## Calculated minimum optical phonon frequency, density and formation energy of crystals of space group P3m1 that contain sulfur

For 12 crystals of space group P3m1 that contain sulfur, the minimum optical phonon frequency, density and formation energy given below were calculated with PBEsol using VASP.

```
crystal     min. optical phonon at Γ (cm⁻¹)  density (g/cm³)  formation energy (eV/atom)
HfTiSO                                  166             8.78                     -1.9489
LaAgSO                                   33             5.73                     -1.7742
BaTiS3                                   97             4.07                     -1.3921
Mg3CdS4                                  41             2.82                     -1.2160
KLiS2                                  -109             1.94                     -0.8216
MgPbSeS                                  28             4.73                     -0.7571
CdS                                      22             4.84                     -0.6194
ZnBeHgS3                                 31             5.32                     -0.5963
Cd2HgS3                                  28             5.76                     -0.4703
Cd3Hg3Se5S                               16             6.74                     -0.3756
HgPtS2                                   19             8.45                     -0.2790
HgPdS2                                   21             7.76                     -0.1764
```

The minimum optical phonon frequency ranges from -109 cm⁻¹ for KLiS2 to 166 cm⁻¹ for HfTiSO. Where the minimum optical phonon frequency is higher, the formation energy is usually lower. One departure from the trend concerns Cd2HgS3 and KLiS2. The minimum optical phonon frequency is 28 cm⁻¹ for Cd2HgS3 and -109 cm⁻¹ for KLiS2, while the formation energy is -0.4703 eV/atom and -0.8216 eV/atom respectively, so the formation energy of Cd2HgS3 is higher. Imaginary phonon frequencies are listed as negative values in the table. Their presence shows that the structure is not stable in this form.